Effective electron mass and minimum direct gap across crystals of space group C2/m that contain oxygen, calculated values

For 12 crystals of space group C2/m that contain oxygen I calculated the effective electron mass and minimum direct gap with LDA in CP2K 2026.2. The results are in the table that follows. Mean atomic masses are taken from the formulas, not from the calculations.

```
crystal,electron mass (mₑ),mean atomic mass (u),minimum direct gap (eV)
MgTiO3,1.512,24.03,3.9
V2ZnO6,2.277,29.25,2.1
MgAs2O6,0.423,30.02,2.7
SiGe2SnO8,0.273,35.00,2.0
ZrGe3O8,0.328,36.43,2.1
MgSb2O6,0.241,40.42,1.0
La2AlGaO6,0.541,47.05,3.9
GaIn3Cu4O8,0.469,49.77,0.5
In4GeO8,0.200,50.76,1.2
Cd2Sn3O8,0.204,54.53,1.2
Pb2OF2,0.711,93.68,2.7
Bi4BrNO4,0.240,99.38,0.4
```

Sorting the table by minimum direct gap puts most crystals in a similar order by effective electron mass, so a larger minimum direct gap usually means a larger effective electron mass. I find that SiGe2SnO8 and GaIn3Cu4O8 break the tendency. SiGe2SnO8 has the larger minimum direct gap (2.0 eV to 0.5 eV), while its effective electron mass, 0.273 mₑ, is smaller than that of GaIn3Cu4O8, 0.469 mₑ.